Calculated formation energy and lattice parameter a for crystals of the Cu3Au type that contain lead

This table lists formation energy and lattice parameter a for 8 crystals of the Cu3Au type that contain lead, all calculated with PBEsol in GPAW 26.7.0.

| crystal | formation energy (eV/atom) | a (Å) |
|---|---|---|
| LaPb3 | -0.51 | 4.8743 |
| YPb3 | -0.37 | 4.7971 |
| NaPb3 | -0.14 | 4.8410 |
| MgPb3 | -0.04 | 4.8069 |
| Nb3Pb | 0.13 | 4.2043 |
| ZnPb3 | 0.15 | 4.7462 |
| Zn3Pb | 0.23 | 4.2223 |
| Ir3Pb | 0.47 | 3.9931 |

Crystals with a higher formation energy mostly have a smaller lattice parameter a. NaPb3 and YPb3 don't follow the trend. The formation energy of NaPb3 is -0.14 eV/atom, that of YPb3 -0.37 eV/atom, yet NaPb3 has the larger lattice parameter a: 4.8410 Å against 4.7971 Å. Of all the crystals listed, Ir3Pb comes out with the highest formation energy, 0.47 eV/atom, while LaPb3 has the lowest, -0.51 eV/atom.